What we had here were 16 crystals of three elements, and for each of them we calculated the density, effective electron mass and minimum direct gap with r2SCAN, using the unnamed plane-wave code.

```
crystal          structure  density (g/cm³)  electron mass (mₑ)  minimum direct gap (eV)
TiSiO4               P-3m1            1.926                1.29                     3.77
Al7GaP8                 Pm            2.560                0.33                     2.19
Ca6SeS5              P-62m            2.777                0.51                     3.18
Ge2CO6                C222            3.594                0.48                     4.26
Mg3ZnSe4             P-43m            3.713                0.20                     2.81
Sr3SnSe               P3m1            3.924                0.23                     0.94
Mg7ZnSe8              Cmmm            4.437                0.28                     1.80
CuAgCl2               P3m1            4.535                0.26                     0.62
GaAlSb2             Pmn2_1            4.845                0.16                     0.78
Zr3GeO8               C222            4.927                1.97                     4.30
Sr3Ti2O7            I4/mmm            5.045                0.64                     2.62
ZnIn2Te4               I-4            5.566                0.14                     1.36
B6Sb5P                P31m            5.799                0.29                     1.29
BaSnO3    cubic perovskite            7.160                0.19                     2.04
LuGaO3                  R3            8.180                0.35                     3.83
Ag2PbO2           I4_1/amd            8.955                0.32                     1.56
```

We saw minimum direct gap follow effective electron mass in the main, so that a larger effective electron mass usually went with a larger minimum direct gap. Take Ag2PbO2 and Mg3ZnSe4. Ag2PbO2 had a larger effective electron mass (0.32 mₑ vs. 0.20 mₑ) but a smaller minimum direct gap (1.56 eV vs. 2.81 eV), which went against the trend. Of all the crystals, Zr3GeO8 had the largest effective electron mass, 1.97 mₑ, and ZnIn2Te4 had the smallest effective electron mass, 0.14 mₑ. We grouped together the 7 crystals that contain oxygen. Their effective electron mass averaged 0.75 mₑ, while the other crystals averaged 0.27 mₑ.